# Results for the electron affinity and maximum atomic spin moment of single layers

We calculated the electron affinity and maximum atomic spin moment of 9 single layers with r2SCAN, using VASP 6.6.1, and collected the results in the table below.

| crystal | electron affinity (eV) | max. spin moment of an atom (μB) |
|---|---|---|
| VCl3 | 6.09 | 1.89 |
| CoI2 | 4.97 | 2.51 |
| CuBrCl | 6.13 | 0.51 |
| Zn3NiBr8 | 5.05 | 1.53 |
| VSeS | 5.46 | 1.13 |
| CuMoTeO6 | 7.07 | 0.70 |
| FeH2O2 | 1.07 | 3.67 |
| CrAsS4 | 5.49 | 2.98 |
| MnH2O2 | 1.24 | 4.57 |

The electron affinity tended to fall as the maximum atomic spin moment rose. Against this tendency, the maximum atomic spin moment of VCl3 (1.89 μB) exceeded that of VSeS (1.13 μB), while the electron affinity of VCl3, at 6.09 eV, was larger than that of VSeS, at 5.46 eV. The 3 crystals that contain oxygen had a mean maximum atomic spin moment of 2.98 μB, compared with 1.76 μB for the others.